# Calculated values of minimum direct gap and effective hole mass for crystals that contain lead

The table collects the calculated minimum direct gap and effective hole mass of 7 crystals that contain lead, obtained with optB86b-vdW as implemented in VASP. The crystal structures had previously been relaxed with PBE. No calculation is required for the mean atomic mass, which is determined by the formula.

| crystal | structure | minimum direct gap (eV) | mean atomic mass (u) | hole mass (mₑ) |
|---|---|---|---|---|
| HfTi2Pb3O9 | P-3m1 | 2.28 | 69 | 0.52 |
| Au2PbS3 | Cc | 0.34 | 116 | 0.39 |
| PbSbPO6 | P312 | 2.85 | 51 | 0.69 |
| Pb2BrClF2 | P4mm | 2.96 | 95 | 1.33 |
| PbBiSbO6 | P312 | 1.34 | 70 | 0.71 |
| Pb4Te2SeS | Pmm2 | 0.47 | 149 | 0.13 |
| PbSbAsO6 | P312 | 2.39 | 56 | 0.68 |

The largest effective hole mass in the table is found for Pb2BrClF2 (1.33 mₑ), and the smallest effective hole mass for Pb4Te2SeS (0.13 mₑ). In most cases, the minimum direct gap is larger where the effective hole mass is larger. Counter to the trend, PbBiSbO6 shows a minimum direct gap of 1.34 eV, which is smaller than the 2.39 eV found for PbSbAsO6, even though PbBiSbO6 has the larger effective hole mass (0.71 mₑ against 0.68 mₑ).